Results for crystals that contain germanium: transverse speed of sound, shear modulus and formation energy

For 19 crystals that contain germanium, the transverse speed of sound, shear modulus and formation energy were calculated with PBEsol using the unnamed plane-wave code. The results are collected in the following table.

```
crystal                    transverse speed of sound (km/s)  shear modulus (GPa)  formation energy (eV/atom)
BeGeN2 (I-42d)                                         5.42                145.3                      -0.735
CaGeO3 (cubic perovskite)                              4.97                126.3                      -2.292
Si7Ge (P-43m)                                          4.68                 60.2                       0.004
Zr4Si7Ge (Cm)                                          4.32                 99.2                      -0.747
VMoGe4 (Cmme)                                          3.93                128.5                      -0.239
SiGeSn2O8 (I-4m2)                                      3.72                 80.4                      -1.868
Mg2SiGeP4 (I-4)                                        3.41                 31.0                      -0.359
Si2Ge3C (P3m1)                                         3.26                 46.9                       0.399
GePbC2 (P3m1)                                          3.23                 88.0                       1.062
Ga4SiGeS2 (I-4)                                        2.90                 35.9                      -0.289
Na2GeO2 (P2_12_12_1)                                   2.87                 27.9                      -1.495
Mg2Zn2SiGeS8 (C2/m)                                    2.74                 25.3                      -0.716
Ge3TeSe2 (C2/c)                                        2.71                 44.5                      -0.172
TiWGe (P-62m)                                          2.55                 70.9                      -0.313
AlGa3GeSb2Te (Cm)                                      2.42                 30.0                      -0.133
BeCu2GeTeSe3 (P1)                                      2.42                 32.9                      -0.295
Cu2GeSe2S (Cmc2_1)                                     2.38                 30.6                      -0.253
ScGeBiTe4 (Cmme)                                       1.97                 25.2                      -0.412
K2GeSnSb2 (P3m1)                                       1.88                 15.0                      -0.278
```

- The highest transverse speed of sound in the table belongs to BeGeN2 (5.42 km/s), the lowest to K2GeSnSb2 (1.88 km/s).
- As a rule, the crystals whose transverse speed of sound is higher are also those whose shear modulus is higher. The tendency is not without exceptions.
- The tendency does not hold for Mg2SiGeP4 and TiWGe: with 3.41 km/s the transverse speed of sound of Mg2SiGeP4 is higher than the 2.55 km/s of TiWGe, while the shear modulus of Mg2SiGeP4, 31.0 GPa, is lower than that of TiWGe, 70.9 GPa.
- The mean transverse speed of sound is 2.38 km/s for the 4 crystals that contain tellurium and 3.48 km/s for all other crystals in the table.